# Lattice parameter c and volume per atom computed for crystals of space group Pmn2_1 that contain arsenic

Calculations with PBE in the unnamed plane-wave code give the lattice parameter c and volume per atom of the 15 crystals of space group Pmn2_1 that contain arsenic shown in the table. Note on the columns: the mean atomic mass is obtained from the formula, not from the calculations.

| crystal | c (Å) | volume per atom (Å³) | mean atomic mass (u) |
|---|---|---|---|
| AlInAs2 | 5.9406 | 26.290 | 72.91 |
| InNi2As | 5.8750 | 15.435 | 76.78 |
| CuAgAs2Se2 | 5.8461 | 24.227 | 79.87 |
| CuAgAs2S2 | 5.6921 | 21.897 | 64.23 |
| AlBAs2 | 5.2600 | 18.305 | 46.91 |
| GaAlAs2 | 5.7335 | 23.602 | 61.64 |
| Ni2SiAs | 5.8209 | 13.288 | 55.10 |
| CuAgAs2Te2 | 6.0041 | 27.609 | 96.08 |
| WBiAs | 6.2136 | 22.906 | 155.91 |
| OsAsP | 6.0893 | 16.143 | 98.71 |
| GaNi2As | 5.8451 | 13.819 | 65.51 |
| AlNi2As | 5.7041 | 13.545 | 54.82 |
| FeMoAs2 | 6.3431 | 15.422 | 75.41 |
| AlCoCuAs | 5.9028 | 13.960 | 56.10 |
| GaCoCuAs | 5.8958 | 14.246 | 66.78 |

The largest lattice parameter c in the table belongs to FeMoAs2, with 6.3431 Å. The smallest belongs to AlBAs2, with 5.2600 Å. Crystals with a higher mean atomic mass tend to have a larger lattice parameter c as well. The trend does not hold for every pair. CuAgAs2Se2 has the higher mean atomic mass (79.87 u against 72.91 u), yet its lattice parameter c is smaller than that of AlInAs2 (5.8461 Å against 5.9406 Å). Of the crystals in the table, 5 contain aluminium. Their mean lattice parameter c is 5.7082 Å, against 5.9625 Å for the others.